Calculations with PET-OMAD-S, performed in UPET, provide the minimum optical phonon frequency, shear modulus and Debye temperature of the 13 crystals of space group Pm gathered in the following table.

```
crystal      min. optical phonon at Γ (cm⁻¹)  shear modulus (GPa)  elastic Debye temperature (K)
GeSn2Pb                                 12.0                 15.7                            162
TaNbTe5                                 18.2                 20.1                            184
AlGa4In3As8                             33.0                 30.1                            275
Zn3PbTeSe2S                             33.6                 17.7                            197
Cd3Pt3Sn2                               53.4                 21.7                            165
TaSbO5                                  61.5                 64.3                            436
Cu2AgSn                                 65.0                 32.8                            250
Ti2PtMoSi4                              83.9                 55.3                            381
ZrSi7C8                                107.2                117.5                            847
HfTi3Si2Ge2                            112.9                 81.7                            453
HfTi2TaSi8                             116.6                 91.3                            508
Zr3HfSi4                               122.7                 89.8                            464
HfTi2NbSi8                             126.6                 92.9                            549
```

In most cases, a crystal with a higher shear modulus than another also has a higher minimum optical phonon frequency. Among the departures from this tendency is ZrSi7C8. Its shear modulus of 117.5 GPa exceeds the 89.8 GPa of Zr3HfSi4, whereas its minimum optical phonon frequency (107.2 cm⁻¹) is lower than the 122.7 cm⁻¹ found for Zr3HfSi4. The mean minimum optical phonon frequency is 111.7 cm⁻¹ among the 6 crystals that contain silicon and 39.5 cm⁻¹ among the remaining ones.